### Calculated density of states near the Fermi level and work function of films with (100) faces

The table lists the density of states near the Fermi level and work function of 12 films with (100) faces, calculated with r2SCAN in VASP. The crystal structures were relaxed beforehand with PBE.

```
crystal          crystal structure                    film  DOS within 0.2 eV of the Fermi level (states/eV per atom)  work function (eV)
NbNi3(100)                    Pmmn                   6.4 Å                                                       0.47               4.728
Al3In(100)                  I4/mmm                   6.3 Å                                                       0.45               4.489
Fe2Ni2Pd(100)                    –  7 Å, Pd at the surface                                                       0.80               4.370
LaIrGe3(100)                  I4mm                   8.9 Å                                                       0.42               4.203
TaNbN2(100)                   Imm2                   4.4 Å                                                       0.81               4.135
ZrTiMo2Si4(100)                  –  8 Å, Zr at the surface                                                       0.58               3.801
Hf3CN2(100)                   C2/m                   4.9 Å                                                       0.59               3.661
TiCu(100)                     Pnma                  10.4 Å                                                       1.23               3.431
LaNi2P2(100)                I4/mmm                   4.0 Å                                                       0.52               3.429
Y3Al2(100)                P4_2/mnm                  16.5 Å                                                       0.96               3.266
TiNi(100)                     Cmcm                   8.4 Å                                                       0.83               3.110
SrLaBi(100)                 I4/mmm                   9.8 Å                                                       0.93               2.767
```

- TiCu(100) has the highest density of states near the Fermi level, 1.23 states/eV per atom, while LaIrGe3(100) has the lowest, 0.42 states/eV per atom.
- A larger work function is, as a rule, accompanied by a lower density of states near the Fermi level.
- TaNbN2(100) departs from this pattern relative to LaNi2P2(100). Its work function is larger, 4.135 eV against 3.429 eV, while its density of states near the Fermi level is higher, 0.81 states/eV per atom against 0.52 states/eV per atom.
- LaIrGe3(100) and TaNbN2(100) have nearly the same work function, 4.203 eV and 4.135 eV, but clearly different densities of states near the Fermi level, 0.42 states/eV per atom and 0.81 states/eV per atom.